Density, bulk modulus and Debye temperature across crystals that contain cadmium

Here are density, bulk modulus and Debye temperature for 10 crystals that contain cadmium. None of these are measured. They were calculated with PET-MAD-S 1.6+D3(BJ) in UPET 0.3.1. The mean atomic mass is not a calculated result. It follows from the formula.

| crystal | density (g/cm³) | bulk modulus (GPa) | elastic Debye temperature (K) | mean atomic mass (u) |
|---|---|---|---|---|
| Be2Cd2SeS3 (Pmm2) | 4.40 | 73.8 | 314.2 | 52 |
| Zn2Cd3Te5 (R3m) | 5.77 | 43.0 | 177.7 | 111 |
| Ga2CdS4 (spinel) | 4.54 | 85.3 | 300.7 | 54 |
| CdTe (wurtzite) | 5.77 | 40.0 | 153.5 | 120 |
| Cd8TeSe7 (P3m1) | 5.63 | 48.3 | 170.8 | 99 |
| ZnCd2Te3 (Cmc2_1) | 5.79 | 42.9 | 170.2 | 112 |
| Cd6Te4SeS (C222) | 5.65 | 44.0 | 161.3 | 108 |
| MgCdHgTe3 (C222) | 5.84 | 39.8 | 143.3 | 120 |
| CdGeAs2 (I-42d) | 5.59 | 63.8 | 262.0 | 84 |
| Cs3Cd2PbF9 (P-3m1) | 5.82 | 56.8 | 250.9 | 67 |

Compare Debye temperature and bulk modulus. In most cases, the crystal with the higher Debye temperature also has the higher bulk modulus. Compare Be2Cd2SeS3 with Ga2CdS4. Be2Cd2SeS3 has the higher Debye temperature: 314.2 K against 300.7 K. Its bulk modulus is lower, though: 73.8 GPa against 85.3 GPa. Group the crystals. 6 of them contain tellurium, with a mean Debye temperature of 162.8 K. The others give a mean of 281.9 K.